This table lists 11 crystals that contain arsenic together with their longitudinal speed of sound, elastic constant C12 and minimum optical phonon frequency, each computed with MACE-MPA-0+D3(BJ) as implemented in MACE 0.3.16.

| crystal | longitudinal speed of sound (km/s) | C12 (GPa) | min. optical phonon at Γ (cm⁻¹) |
|---|---|---|---|
| Ga2In2Bi3As (R3m) | 3.145 | 39 | 24.2 |
| Ga6As5N (P3m1) | 4.616 | 65 | 35.2 |
| In5SbAs2P2 (I-4m2) | 4.096 | 35 | 40.1 |
| AgBiAsI (R3m) | 2.545 | 30 | 43.0 |
| In5AsP4 (I-4m2) | 4.656 | 37 | 49.1 |
| SbAsTe2Se (R3m) | 2.707 | 23 | 57.2 |
| In3AsP2 (I-4m2) | 4.544 | 37 | 58.3 |
| GaAs (wurtzite) | 4.840 | 58 | 67.7 |
| Ga4SbAsP2 (P-42m) | 5.053 | 55 | 71.3 |
| Al3AsP2 (P3m1) | 7.256 | 70 | 80.1 |
| Al4SbAsP2 (P-42m) | 6.387 | 72 | 84.8 |

On the whole, the data show a positive tendency, with a higher longitudinal speed of sound mostly found alongside a higher elastic constant C12. Ga6As5N and Ga4SbAsP2 run counter to this tendency. The elastic constant C12 of Ga6As5N (65 GPa) exceeds that of Ga4SbAsP2 (55 GPa), whereas the longitudinal speed of sound of Ga6As5N (4.616 km/s) is lower than that of Ga4SbAsP2 (5.053 km/s). Calculations of this sort leave open whether every crystal here can be made, and some remain purely theoretical.